**Table of transverse speed of sound and effective electron mass: crystals that contain sulfur**

Listed below are transverse speed of sound and effective electron mass of 11 crystals that contain sulfur. All values were calculated with PBE using GPAW 26.7.0.

```
crystal        structure  transverse speed of sound (km/s)  electron mass (mₑ)
Zn3Te2S            I-4m2                              2.21               0.100
Cd2TeS             P-4m2                              1.70               0.064
Si2TeS3               C2                              2.31               0.534
CsLi3S2            P-3m1                              1.33               0.441
Cd2SeS              P3m1                              1.78               0.081
YCuS2              I-42d                              1.50               0.881
Lu2ZnS4           spinel                              2.37               0.212
HfTl2As2S6           P-3                              1.61               1.092
Ga2S3                 Cc                              2.47               0.242
Na2LiGa3Se3S3       P31m                              2.25               0.447
GaCd2CuS4          I-42m                              2.30               0.097
```

Across these crystals, transverse speed of sound and effective electron mass appear unrelated.

Some of these crystals exist only on paper, and calculations like these do not tell whether all of them can be made.